## Computed band gap, ionisation energy and electron affinity of films that contain silicon

The following table gives the band gap, ionisation energy and electron affinity for 13 films that contain silicon. These values come from PBE+D3 calculations carried out in CP2K 2026.2. Prior to these calculations, the structures were relaxed with PBE.

```
crystal	crystal structure	film	band gap (eV)	ionisation energy (eV)	electron affinity (eV)
SiCO4(010)	Cc	3.9 Å	5.941	8.2	2.24
SiO2(010)	Pna2_1	14.3 Å	4.081	8.1	4.04
SiGeO4(001)	P2_1/c	4.7 Å	4.011	8.2	4.22
Si2CN4(100)	Aea2	11.1 Å	3.708	6.8	3.05
SiC(10-10)	wurtzite	8.0 Å, H-capped	3.107	5.0	1.87
Si5S2O8(001)	–	9 Å, S at the surface	2.826	7.1	4.24
SnSiO4(100)	P-42_1m	4.5 Å	2.601	8.1	5.46
Si5Se2O8(001)	–	9 Å, Se at the surface	2.374	6.4	4.06
Li4SiGeS6(010)	Cm	17.7 Å	2.361	6.0	3.67
Si3N4(0001)	P6_3/m	7.3 Å	1.908	5.9	3.97
ZnSiAsP(11-20)	R3m	3.9 Å	0.499	4.9	4.42
Si2GeC(110)	Pmc2_1	6.0 Å	0.379	4.8	4.47
SrAl2Si2(10-11)	P-3m1	6.5 Å	0.230	4.3	4.04
```

Values of the band gap lie between 0.230 eV, for SrAl2Si2(10-11), and 5.941 eV, for SiCO4(010). The ionisation energy mostly increases together with the band gap. Compared with Si5Se2O8(001), SiC(10-10) has a larger band gap (3.107 eV against 2.374 eV) but a lower ionisation energy (5.0 eV against 6.4 eV), contrary to the trend. Averaged over the 6 crystals that contain oxygen, the band gap is 3.639 eV, against 1.742 eV for the other crystals.